Crystals that contain indium compared by formation energy, density and volume per atom

The following values of the formation energy, density and volume per atom refer to 10 crystals that contain indium and were obtained from PET-MAD-S 1.6 calculations performed with UPET 0.3.1.

```
crystal       structure  formation energy (eV/atom)  density (g/cm³)  volume per atom (Å³)
KInTe2           I4/mcm                      -0.918            4.847                35.039
InB2N3           Cmc2_1                      -0.686            6.052                 8.161
AlGa4InP6          P3m1                      -0.504            3.962                21.183
La3InC            Pm-3m                      -0.496            6.394                28.232
BaNaGaIn2P4       P-42m                      -0.342            3.882                27.737
Ga2In4Sb3As3         C2                      -0.291            5.585                29.451
Ga5InAs2N4         P3m1                      -0.262            5.960                15.541
Ga2InSb3           Imm2                      -0.227            5.559                30.847
Zn4GaInOs2         R-3m                       0.338           11.707                14.655
InSi           wurtzite                       0.472            4.425                26.813
```

Of all entries, the formation energy is highest for InSi and lowest for KInTe2, the values being 0.472 eV/atom and -0.918 eV/atom respectively. The volume per atom does not appear to follow the formation energy in any systematic way for the crystals listed here.